Calculations with PBE in Quantum ESPRESSO were carried out for 8 point defects in crystals that contain nitrogen, and the resulting gap between filled and empty levels and defect formation energy are collected in the table.

```
crystal    crystal structure                                                                        defect  gap between filled and empty levels (eV)  defect formation energy (eV)
ScAlN2                  C2/m  Al-on-Sc antisite, +1% biaxial strain in the (11-20) plane, cell of 36 atoms                                     1.066                           1.6
B2PN                    P3m1                                     B vacancy (3-fold site), cell of 35 atoms                                     0.000                           0.0
Ga2InN3               P6_3mc                                                  In vacancy, cell of 35 atoms                                     0.000                           5.4
B3PN2                     Cm                               B-on-P antisite (site 2 of 2), cell of 36 atoms                                     0.086                          -0.1
Sc4AlInN6               Cmmm                             Al-on-Sc antisite (site 1 of 2), cell of 24 atoms                                     0.672                           1.9
AlGa5N6                   Cm                                             Cu interstitial, cell of 37 atoms                                     0.000                           5.8
AlB2N3                    Cm                                     N vacancy (next to 2 B), cell of 29 atoms                                     0.587                           5.2
YSc2N3                 P-3m1                              Y-on-Sc antisite (site 2 of 3), cell of 36 atoms                                     0.000                           0.7
```

Within this table, defect formation energy cannot be predicted from gap between filled and empty levels in any evident way. Averaged over the 4 crystals that contain aluminium, the gap between filled and empty levels comes to 0.581 eV, while the other crystals give a mean of 0.021 eV.

Neutral defects are assumed throughout, and atoms added or removed are exchanged with the pure elements.